### Crystals of space group P-3m1: calculated volume per atom and Debye temperature

In this example we consider 11 crystals of space group P-3m1. For each of them the volume per atom and Debye temperature were calculated at the LDA level using Quantum ESPRESSO, and the results are collected in the following table.

| crystal | volume per atom (Å³) | elastic Debye temperature (K) |
|---|---|---|
| MgBe2N2 | 7.34 | 1283 |
| MgBe2P2 | 13.67 | 688 |
| Hf2TaC3 | 11.54 | 583 |
| Ti3RuOs2 | 13.96 | 453 |
| ScInCu2O4 | 12.62 | 400 |
| SrIn2H2 | 17.91 | 294 |
| MgPb2S3 | 22.25 | 270 |
| CdPb2S3 | 22.79 | 230 |
| Cd3Pd2 | 18.35 | 210 |
| Ba3Zn2Cd | 31.47 | 180 |
| Ba3ZnCd2 | 32.77 | 172 |

The Debye temperature ranges from 172 K for Ba3ZnCd2 to 1283 K for MgBe2N2. Broadly speaking, the volume per atom decreases as the Debye temperature increases in this set, so that a higher Debye temperature generally means a smaller volume per atom. The trend does not hold for MgBe2P2 and Hf2TaC3. Although the Debye temperature of MgBe2P2 is higher (688 K compared with 583 K), its volume per atom of 13.67 Å³ is larger than the 11.54 Å³ of Hf2TaC3. Averaged over the 3 crystals that contain magnesium, the Debye temperature comes to 747 K, compared with 315 K for the others.